Density and lattice parameter a of crystals of space group P31m

For this exercise we computed the density and lattice parameter a of 8 crystals of space group P31m with PBEsol, using ABINIT 10.8.3, and collected the results in the following table. Keep in mind that the mean atomic mass needs no calculation at all: the formula alone determines it.

```
crystal      density (g/cm³)  a (Å)  mean atomic mass (u)
Al2InB3N6              4.439  5.051                 23.77
Mg3Zn3Te5Se            4.628  7.519                 82.17
AlIn2B3N6              5.359  5.160                 31.09
Mg3Zn3TeSe5            4.343  7.176                 65.96
ZnCd5Te6               5.819  7.853                116.09
In6AsN5                6.725  6.335                 69.49
Ga6AsN5                6.066  5.744                 46.94
Al6AsN5                3.559  5.639                 25.57
```

The lattice parameter a ranges from 5.051 Å for Al2InB3N6 up to 7.853 Å for ZnCd5Te6. As a rule, though not without exceptions, the crystals whose lattice parameter a is larger are also those whose mean atomic mass is higher. You can see an exception in Mg3Zn3TeSe5 and In6AsN5: Mg3Zn3TeSe5 has the larger lattice parameter a of the two, 7.176 Å compared with 6.335 Å, and still its mean atomic mass (65.96 u) is lower than that of In6AsN5 (69.49 u). Averaged over the 3 crystals that contain tellurium, the lattice parameter a comes to 7.516 Å, compared with 5.586 Å for the rest of the table. Going down the group in Al6AsN5 5.639 Å, Ga6AsN5 5.744 Å, In6AsN5 6.335 Å, the lattice parameter a increases from one member to the next. Calculations of this kind do not show whether all of these crystals can actually be made, and some of them exist only on paper.